The following values of surface energy, density of states near the Fermi level and mean nearest-neighbour distance were obtained from r2SCAN calculations in the unnamed code for 14 films that contain germanium.

| crystal | crystal structure | film | surface energy (J/m²) | DOS within 0.2 eV of the Fermi level (states/eV per atom) | mean nearest-neighbour distance (Å) |
|---|---|---|---|---|---|
| GeSb2Te4(10-11) | R-3m | 3.8 Å | 0.339 | 0.45 | 2.904 |
| Th3Ge2(101) | P4/mbm | 7.3 Å | 1.521 | 0.84 | 2.899 |
| La3ScGe3(11-20) | P-6m2 | 7.0 Å | 1.109 | 0.69 | 2.844 |
| LaGeSn(100) | I-4m2 | 4.3 Å | 0.666 | 0.53 | 2.829 |
| BaPdSiGe2(100) | I4mm | 4.5 Å | 0.748 | 0.57 | 2.654 |
| NbGe2(11-20) | P6_222 | 5.8 Å | 1.766 | 0.58 | 2.627 |
| WSiGe(010) | Pmmn | 12.1 Å | 2.076 | 0.50 | 2.592 |
| IrRuSiGe(110) | P4mm | 4.1 Å | 1.509 | 0.85 | 2.519 |
| TiVSi2Ge2(110) | F222 | 10.3 Å | 2.048 | 0.62 | 2.501 |
| Ti2NiIrGe2(100) | Pmn2_1 | 7.7 Å | 2.168 | 0.71 | 2.425 |
| NiGe(100) | Pnma | 8.0 Å | 1.954 | 0.55 | 2.344 |
| CoGe(100) | C2/m | 11.4 Å | 1.845 | 0.62 | 2.344 |
| NiPtSiGe(100) | P2_1 | 10.8 Å | 1.736 | 0.37 | 2.341 |
| CoNiSiGe(010) | Pmc2_1 | 5.8 Å | 2.299 | 0.36 | 2.229 |

As a general tendency, the surface energy is lower where the mean nearest-neighbour distance is larger. An exception is found in WSiGe(010) and NiPtSiGe(100): although the mean nearest-neighbour distance of WSiGe(010) is larger (2.592 Å against 2.341 Å), its surface energy is higher than that of NiPtSiGe(100) (2.076 J/m² against 1.736 J/m²). Although the mean nearest-neighbour distance of GeSb2Te4(10-11) (2.904 Å) is close to that of Th3Ge2(101) (2.899 Å), their surface energy differs clearly: 0.339 J/m² against 1.521 J/m². Among these crystals, the mean nearest-neighbour distance of GeSb2Te4(10-11) is the largest, at 2.904 Å. That of CoNiSiGe(010) is the smallest, at 2.229 Å.